### Mean nearest-neighbour distance, density and density of states near the Fermi level of crystals that contain arsenic

Calculated mean nearest-neighbour distance, density and density of states near the Fermi level of 12 crystals that contain arsenic are given below. Method: r2SCAN. Program: VASP. The mean atomic mass is not a calculated result. It follows from the formula.

| crystal | structure | mean nearest-neighbour distance (Å) | mean atomic mass (u) | density (g/cm³) | DOS within 0.2 eV of the Fermi level (states/eV per atom) |
|---|---|---|---|---|---|
| Al4AsPN2 | I-42m | 2.08 | 30 | 3.3 | 0.123 |
| Mg3Sb2As2P2 | Cmm2 | 2.65 | 59 | 3.6 | 0.227 |
| GaAl3As4 | Pmm2 | 2.43 | 56 | 4.2 | 0.176 |
| CaCuAs | I4_1md | 2.63 | 60 | 4.9 | 0.234 |
| GaSbAs2 | P-4m2 | 2.56 | 85 | 5.1 | 0.427 |
| AlBiAsP | R3m | 2.54 | 85 | 5.2 | 0.259 |
| In2BAs3 | P3m1 | 2.37 | 78 | 5.5 | 0.045 |
| AlIn2AsN2 | Imm2 | 2.07 | 60 | 5.8 | 0.018 |
| MnAs | NiAs type | 2.59 | 65 | 6.2 | 0.406 |
| RuAs | wurtzite | 2.35 | 88 | 7.3 | 0.574 |
| ZrHf2AsC | R3m | 2.46 | 107 | 10.0 | 0.470 |
| Rh2As | antifluorite | 2.47 | 94 | 10.1 | 0.344 |

The density of states near the Fermi level of RuAs, 0.574 states/eV per atom, is the highest in the table. That of AlIn2AsN2, 0.018 states/eV per atom, is the lowest. Density of states near the Fermi level and mean atomic mass tend to rise together: where density of states near the Fermi level is higher, mean atomic mass is mostly higher. The tendency does not hold for Mg3Sb2As2P2 and In2BAs3. Although the density of states near the Fermi level of Mg3Sb2As2P2 (0.227 states/eV per atom) is higher than that of In2BAs3 (0.045 states/eV per atom), its mean atomic mass (59 u) is lower than that of In2BAs3 (78 u). GaAl3As4 and AlIn2AsN2 form another exception: GaAl3As4 has the higher density of states near the Fermi level (0.176 states/eV per atom against 0.018 states/eV per atom), yet its mean atomic mass is lower (56 u against 60 u). The 4 crystals that contain aluminium have a mean density of states near the Fermi level of 0.144 states/eV per atom, the others one of 0.341 states/eV per atom.